A data brief on crystals that contain cadmium: volume per atom and density

This brief collects calculated values of volume per atom and density for 9 crystals that contain cadmium. All calculations were done with PBEsol in VASP.

| crystal | structure | volume per atom (Å³) | density (g/cm³) |
|---|---|---|---|
| CdP2O6 | C2/c | 12.982 | 3.842 |
| MgCd2SnS4 | P3m1 | 26.016 | 3.958 |
| CaZnCd2F8 | Immm | 14.499 | 4.603 |
| Cd2AsCl | P3m1 | 28.748 | 4.840 |
| MgCd2HgTe2S2 | Cm | 28.936 | 5.517 |
| Zn2CdTe3 | P3m1 | 29.960 | 5.782 |
| La2CdNiO6 | R-3 | 12.475 | 7.253 |
| La3Cd2Hg | P-3m1 | 28.585 | 8.153 |
| Cd4CuRh | I422 | 18.434 | 9.250 |

Among these crystals, Zn2CdTe3 has the largest volume per atom (29.960 Å³) and La2CdNiO6 the smallest (12.475 Å³). The volume per atom does not follow the density in any clear way across this set. The relation used here is simple: density is the mean atomic mass, in u, divided by the volume per atom, in Å³, times 1.6605 for g/cm³.